# Crystals of space group I4/mmm that contain nitrogen: elastic constant C13 and elastic constant C33

Using UPET 0.3.1 and PET-OMAD-S, the elastic constant C13 and elastic constant C33 were calculated for 11 crystals of space group I4/mmm that contain nitrogen. The results are tabulated below.

| crystal | C13 (GPa) | C33 (GPa) |
|---|---|---|
| YSc2AlN4 | 113.96 | 439 |
| YSc2InN4 | 114.94 | 338 |
| YSc2BN4 | 97.10 | 648 |
| Ti2NbN3 | 99.28 | 581 |
| YSc2GaN4 | 123.92 | 388 |
| YIn2BN4 | 139.07 | 520 |
| Sc2InN3 | 120.29 | 313 |
| TiTa2Nb2N5 | 135.52 | 591 |
| YSc4N5 | 85.19 | 405 |
| ZrV2N3 | 109.95 | 426 |
| Y2Sc2BN5 | 78.72 | 406 |

Among the crystals listed, YSc2BN4 has the highest elastic constant C33, at 648 GPa, while Sc2InN3 has the lowest, at 313 GPa. No clear relation between the elastic constant C13 and the elastic constant C33 is apparent in this table.